# Results for crystals that contain platinum, basal-plane product of resistivity and mean free path, elastic constant C13 and formation energy

All 7 crystals that contain platinum in the table were run through the unnamed plane-wave code with PBEsol to obtain their basal-plane product of resistivity and mean free path, elastic constant C13 and formation energy.

```
crystal  structure  basal-plane product of resistivity and mean free path (×10⁻¹⁶ Ω m²)  C13 (GPa)  formation energy (eV/atom)
PtRu5        P-6m2                                                                  4.8      198.9                       0.008
NbCu2Pt     P4/mmm                                                                  5.9      168.8                       0.000
Cu2AgPt       P4mm                                                                  8.3      167.0                      -0.009
Pt4SiGe     P4/mmm                                                                 18.1      171.8                      -0.579
Pt2RhIr       P3m1                                                                  4.4      211.2                       0.033
PtSnO2        R-3m                                                                 10.4      134.3                      -0.668
Ti2AlPt       P3m1                                                                 10.2       97.0                      -0.453
```

At the top of the range sits Pt4SiGe, with a basal-plane product of resistivity and mean free path of 18.1 ×10⁻¹⁶ Ω m². Pt2RhIr is at the bottom with 4.4 ×10⁻¹⁶ Ω m². On the whole, formation energy and basal-plane product of resistivity and mean free path move in opposite directions. Where the formation energy is higher, the basal-plane product of resistivity and mean free path is mostly smaller. Not every pair follows the tendency. The formation energy of Pt4SiGe is higher than that of PtSnO2 (-0.579 eV/atom versus -0.668 eV/atom), while its basal-plane product of resistivity and mean free path of 18.1 ×10⁻¹⁶ Ω m² is larger than the 10.4 ×10⁻¹⁶ Ω m² of PtSnO2.